For 15 crystals that contain thallium I have computed the minimum direct gap and formation energy with PBEsol, using VASP. The results are collected in the table below. Unlike the other columns, the mean atomic mass requires no calculation of the kind described here, since it is fixed by the formula.

```
crystal      structure  minimum direct gap (eV)  mean atomic mass (u)  formation energy (eV/atom)
KAl2TlF8          Cmmm                     5.85                    37                       -3.18
Zr2GaTlO6         Amm2                     2.27                    55                       -2.42
InTl2BiF6        Fm-3m                     1.34                    85                       -1.89
NaTlCl2         P4/mmm                     3.10                    75                       -1.32
Mg2AlTlBr8        Cmmm                     1.76                    77                       -1.25
Tl3IBr2          P-6m2                     1.61                   150                       -0.82
Tl2SnPbIBr5       Pmmm                     0.46                   126                       -0.79
RbTl2BiI6        Fm-3m                     2.49                   146                       -0.69
RbTlTe            Pnma                     1.40                   139                       -0.61
ScTlAg2S4          I-4                     0.90                    74                       -0.61
TlSbI4            Cmmm                     0.63                   139                       -0.57
AlTlAg2S4          I-4                     0.44                    72                       -0.45
TlAgI2          P4/mmm                     1.19                   142                       -0.34
Tl2SnAs2S6         P-3                     1.15                    79                       -0.31
Tl2Ag2SnS4        Ibam                     1.28                    97                       -0.28
```

The minimum direct gap ranges from 0.44 eV for AlTlAg2S4 to 5.85 eV for KAl2TlF8. Looking down the table, I see that the crystals with a higher formation energy mostly show a smaller minimum direct gap. I note an exception in RbTl2BiI6 and InTl2BiF6. Although RbTl2BiI6 has a higher formation energy (-0.69 eV/atom) than InTl2BiF6 (-1.89 eV/atom), its minimum direct gap of 2.49 eV is larger than the 1.34 eV found for InTl2BiF6. Averaged over the 3 crystals that contain aluminium, the minimum direct gap is 2.68 eV. For the remaining crystals the mean is 1.49 eV.